Below you'll find the band gap and maximum zone-centre phonon frequency without LO shift of 6 crystals of three elements. Everything was calculated in the unnamed plane-wave code at the PBE level. With PBE, calculated band gaps usually come out below the measured ones.

| crystal | structure | band gap (eV) | max. phonon at Γ, no LO shift (cm⁻¹) |
|---|---|---|---|
| MgZnSe2 | P4/mmm | 0.0 | 214.94 |
| SiGe4Sn3 | P3m1 | 0.0 | 344.41 |
| GePb2C | R3m | 0.0 | 422.12 |
| LiTaS3 | R3c | 0.9 | 447.53 |
| MnAgO2 | P6_3/mmc | 0.0 | 527.11 |
| Al3InN4 | Pm | 2.0 | 754.46 |

In most cases, a crystal with a higher maximum zone-centre phonon frequency without LO shift also has a larger band gap. It doesn't hold for MnAgO2 compared with LiTaS3. Its maximum zone-centre phonon frequency without LO shift is higher (527.11 cm⁻¹ against 447.53 cm⁻¹), yet its band gap, at 0.0 eV, is smaller than that of LiTaS3, at 0.9 eV. The range of maximum zone-centre phonon frequency without LO shift runs from 214.94 cm⁻¹ for MgZnSe2 up to 754.46 cm⁻¹ for Al3InN4.